Surface energy and mean nearest-neighbour distance computed for films with (110) faces

What follows are calculated surface energy and mean nearest-neighbour distance for 18 films with (110) faces. I did the calculations in UPET 0.3.1 at the PET-OMat-S level.

| crystal | crystal structure | film | surface energy (J/m²) | mean nearest-neighbour distance (Å) |
|---|---|---|---|---|
| NbMo(110) | CsCl type | 11.4 Å | 2.526 | 2.74 |
| GaInP2(110) | I-42d | 4.0 Å | 0.517 | 2.37 |
| CdTe(110) | zinc blende | 6.9 Å | 0.210 | 2.82 |
| Mo(110) | bcc | 8.9 Å | 2.772 | 2.65 |
| GaCuSe2(110) | I-42d | 6.0 Å | 0.301 | 2.39 |
| Ta2NbC3(110) | I4/mmm | 6.7 Å | 1.211 | 2.18 |
| NbW6(110) | C2/m | 13.2 Å | 3.348 | 2.68 |
| CoSi(110) | CsCl type | 5.8 Å | 0.850 | 2.36 |
| AlP(110) | zinc blende | 7.8 Å | 0.877 | 2.35 |
| MnNi2Sb(110) | Heusler | 4.2 Å | 0.955 | 2.51 |
| Sc4InN5(110) | I4/mmm | 6.8 Å | 1.029 | 2.21 |
| Nb2CrWN2(110) | P4mm | 6.5 Å | 1.844 | 2.07 |
| NiS2(110) | Pa-3 | 3.9 Å | 0.517 | 2.10 |
| GaP(110) | zinc blende | 3.8 Å | 0.582 | 2.31 |
| YSb(110) | rock salt | 13.0 Å | 1.004 | 3.06 |
| HfC(110) | zinc blende | 8.8 Å | 1.868 | 2.12 |
| SiO2(110) | C222_1 | 13.1 Å | 1.760 | 1.59 |
| FeCoB(110) | Fmmm | 7.2 Å | 2.632 | 2.02 |

Of all the crystals here, YSb(110) has the largest mean nearest-neighbour distance, 3.06 Å, and SiO2(110) the smallest mean nearest-neighbour distance, 1.59 Å. In this table, surface energy does not follow mean nearest-neighbour distance in any consistent direction. With a mean nearest-neighbour distance of 2.07 Å, Nb2CrWN2(110) is close to NiS2(110) at 2.10 Å. Their surface energies, though, are 1.844 J/m² and 0.517 J/m².